This table covers 14 crystals of space group I4/mmm that contain phosphorus. The lattice parameter a and maximum zone-centre phonon frequency without LO shift shown for each were calculated with PET-OMat-S, with UPET as the code.

| crystal | a (Å) | max. phonon at Γ, no LO shift (cm⁻¹) |
|---|---|---|
| CsHf2P2 | 4.471 | 317 |
| CaPt2P2 | 4.295 | 326 |
| Zr2TaP3 | 3.686 | 358 |
| CsRe2P2 | 3.853 | 361 |
| LaPd2P2 | 4.222 | 365 |
| YNi2P2 | 3.869 | 388 |
| SrVP2 | 3.713 | 390 |
| Ca2ZnP2 | 4.161 | 408 |
| YRu2P2 | 4.049 | 410 |
| CaFe2P2 | 3.824 | 413 |
| GdPd2P2 | 4.113 | 424 |
| CaPd2P2 | 4.171 | 424 |
| MnP4 | 5.339 | 450 |
| Li2P2C | 4.911 | 1221 |

Looking at the maximum zone-centre phonon frequency without LO shift, Li2P2C comes out on top with 1221 cm⁻¹, and CsHf2P2 comes last with 317 cm⁻¹. The maximum zone-centre phonon frequency without LO shift and the lattice parameter a appear unrelated in this table, at least in any clear way.